The Grüneisen parameter, linear thermal expansion coefficient at 300 K and lattice parameter a in the following table are calculated values. They were obtained with PBEsol in VASP 6.6.1 for 8 crystals of space group Im-3m that contain ruthenium.

```
crystal   Grüneisen parameter at 300 K  linear thermal expansion at 300 K (×10⁻⁶/K)  a (Å)
Ti4BeRu3                          1.60                                         6.93   6.05
Sc4Cu3Ru                          1.68                                        12.22   6.40
Sc4CuRu3                          1.70                                         9.76   6.35
ScTi3Ru4                          1.74                                         7.09   6.15
Sc3TiRu4                          1.77                                         8.56   6.27
Al4CoRu3                          1.77                                         8.12   5.89
Al3Ru4Si                          1.97                                         7.99   5.91
RuOs3Si4                          2.28                                         7.24   5.86
```

Crystals with a larger Grüneisen parameter tend to have a smaller lattice parameter a. One exception is Sc4CuRu3, whose Grüneisen parameter of 1.70 is larger than the 1.60 of Ti4BeRu3, whilst its lattice parameter a, 6.35 Å, is larger than 6.05 Å.